The table lists the minimum direct gap and density of 8 crystals that contain vanadium, all calculated with SCAN in VASP.

\begin{tabular}{lrrr}
\hline
crystal & structure & minimum direct gap (eV) & density (g/cm³) \\
\hline
V2NiRuSi2 & R3m & 0.36 & 6.2 \\
VAuO3 & R-3 & 0.56 & 8.2 \\
VGaFe2 & Heusler & 0.60 & 8.6 \\
VAlFe2 & Heusler & 0.62 & 7.0 \\
VCuO3 & R-3 & 0.74 & 5.5 \\
V2MoO8 & Cmm2 & 1.54 & 3.8 \\
VAgO3 & R-3 & 1.63 & 5.8 \\
LiVO3 & R-3 & 2.85 & 3.7 \\
\hline
\end{tabular}

The density ranges from 3.7 g/cm³ for LiVO3 to 8.6 g/cm³ for VGaFe2. Taken over the whole table, a smaller minimum direct gap is mostly found together with a higher density. The tendency does not hold for VGaFe2 and V2NiRuSi2. Of the two, VGaFe2 has the higher density (8.6 g/cm³ against 6.2 g/cm³), while its minimum direct gap is larger: 0.60 eV against 0.36 eV.